Results for crystals of three elements: volume per atom and elastic constant C13

Below are 13 crystals of three elements with their volume per atom and elastic constant C13, each calculated with PET-OMat-S using UPET 0.3.1.

```
crystal    structure  volume per atom (Å³)  C13 (GPa)
HfTa5C6        P-3m1                 11.41     198.26
Ta4CN2         I-4m2                 12.13     149.00
Fe5Ni3Pt2     P4/mmm                 12.23     136.52
Cr3In2Fe3      P-6m2                 14.00      43.90
WMoGe            R3m                 16.00     133.43
TiAlW          P-6m2                 16.07      81.55
NiPd5Te6       P-3m1                 21.44      68.19
MnCuTe2       P4/mmm                 22.11      28.95
AgAu2Sb        P-6m2                 22.33      70.30
AlBSb2         P-4m2                 24.12      49.13
SrLiAs         P-6m2                 24.45      10.10
Cd3TeS2         P3m1                 29.33      30.98
LiYTe2           R3m                 37.61      13.17
```

Crystals with a larger volume per atom tend to have a lower elastic constant C13, though not in every case. AgAu2Sb runs against this trend. Its volume per atom is larger than that of Cr3In2Fe3 (22.33 Å³ against 14.00 Å³), yet its elastic constant C13 is higher (70.30 GPa against 43.90 GPa). A further exception involves AlBSb2 and MnCuTe2: AlBSb2 has the larger volume per atom (24.12 Å³ against 22.11 Å³), yet its elastic constant C13 of 49.13 GPa is higher than the 28.95 GPa of MnCuTe2. The volume per atom ranges from 11.41 Å³ for HfTa5C6 to 37.61 Å³ for LiYTe2. A mean volume per atom of 27.62 Å³ holds for the 4 crystals that contain tellurium, against 16.97 Å³ for the rest.